For 8 crystals of space group P3m1 that contain phosphorus, the lattice parameter a and band gap were calculated with revPBE using GPAW 26.7.0, and the results are given below. The column of mean atomic mass is derived from the formula alone and involves no calculation.

```json
[
  {"crystal": "B2PN", "a (Å)": 2.91, "band gap (eV)": 0.57, "mean atomic mass (u)": 17},
  {"crystal": "Al2InP3", "a (Å)": 4.02, "band gap (eV)": 1.45, "mean atomic mass (u)": 44},
  {"crystal": "Ga3As2P", "a (Å)": 4.04, "band gap (eV)": 0.39, "mean atomic mass (u)": 65},
  {"crystal": "InBP2", "a (Å)": 3.68, "band gap (eV)": 0.00, "mean atomic mass (u)": 47},
  {"crystal": "GaAlP2", "a (Å)": 3.92, "band gap (eV)": 1.52, "mean atomic mass (u)": 40},
  {"crystal": "GaBP2", "a (Å)": 3.56, "band gap (eV)": 0.40, "mean atomic mass (u)": 36},
  {"crystal": "AlBP2", "a (Å)": 3.54, "band gap (eV)": 0.56, "mean atomic mass (u)": 25},
  {"crystal": "Ga5InAsP5", "a (Å)": 4.02, "band gap (eV)": 0.65, "mean atomic mass (u)": 58}
]
```

At 4.04 Å, the lattice parameter a of Ga3As2P is the largest in the table. The smallest is that of B2PN, at 2.91 Å. Crystals with a higher mean atomic mass mostly have a larger lattice parameter a as well.

The tendency does not hold for InBP2 and Al2InP3. Although the mean atomic mass of InBP2, 47 u, is higher than that of Al2InP3, 44 u, its lattice parameter a of 3.68 Å is smaller than the 4.02 Å of Al2InP3. Replacing one element with the next heavier one of its group raises the lattice parameter a each time: AlBP2 3.54 Å, GaBP2 3.56 Å, InBP2 3.68 Å.